In the table below are the elastic constant C33, minimum optical phonon frequency, elastic constant C11 and elastic constant C44 of 8 crystals of space group P-3m1. These values were not taken from elsewhere but calculated by us with PET-OMat-S in UPET.

| crystal | C33 (GPa) | min. optical phonon at Γ (cm⁻¹) | C11 (GPa) | C44 (GPa) |
|---|---|---|---|---|
| In3Ag5 | 76.17 | 13 | 80 | 6 |
| Ni2Ag3 | 191.99 | 71 | 131 | 25 |
| MnCo2RuSn2 | 237.61 | 127 | 274 | 57 |
| MnFe2 | 326.76 | 181 | 330 | 68 |
| MnCo2RuGe2 | 254.49 | 153 | 310 | 74 |
| MnCo2RuSi2 | 316.94 | 174 | 362 | 96 |
| HfRuN2 | 480.19 | −364 | 275 | 120 |
| Sc5VN6 | 429.30 | 110 | 406 | 155 |

The table suggests that a higher elastic constant C33 goes, more often than not, with a higher elastic constant C44. Against this trend, MnFe2 combines a higher elastic constant C33 than MnCo2RuGe2 (326.76 GPa versus 254.49 GPa) with an elastic constant C44 that is lower (68 GPa versus 74 GPa).

Along MnCo2RuSi2 316.94 GPa, MnCo2RuGe2 254.49 GPa, MnCo2RuSn2 237.61 GPa, where only one element is replaced by the next one down its group, each step brings a drop in the elastic constant C33. Of all the entries, HfRuN2 shows the highest elastic constant C33, namely 480.19 GPa, and In3Ag5 the lowest, namely 76.17 GPa. For the phonon frequencies collected here, a negative number marks an imaginary frequency. When one appears, the structure in this form is not a stable one. Calculations of this kind do not show whether all of these crystals can actually be made, and some of them exist only on paper.